### Results for crystals of space group P-6m2 that contain lead: density and mean nearest-neighbour distance

For 7 crystals of space group P-6m2 that contain lead, the density and mean nearest-neighbour distance were calculated in Quantum ESPRESSO with PBE, and the table collects the results.

```
crystal	density (g/cm³)	mean nearest-neighbour distance (Å)
Ti2SiPb	6.868	2.65
CdNi2Pb	9.916	2.66
Cd2Ni6HgPb3	10.554	2.67
Ni2HgPb	11.812	2.68
Zr2Pb2P3Cl3	5.739	2.70
Hf2Pb2P3Cl3	7.007	2.72
AlPb3	9.363	3.22
```

Across the table, the mean nearest-neighbour distance gave no clear indication of the density. The mean nearest-neighbour distance ranged from 2.65 Å for Ti2SiPb to 3.22 Å for AlPb3. Some of these crystals exist only on paper, and the calculations did not show whether all of them can be made.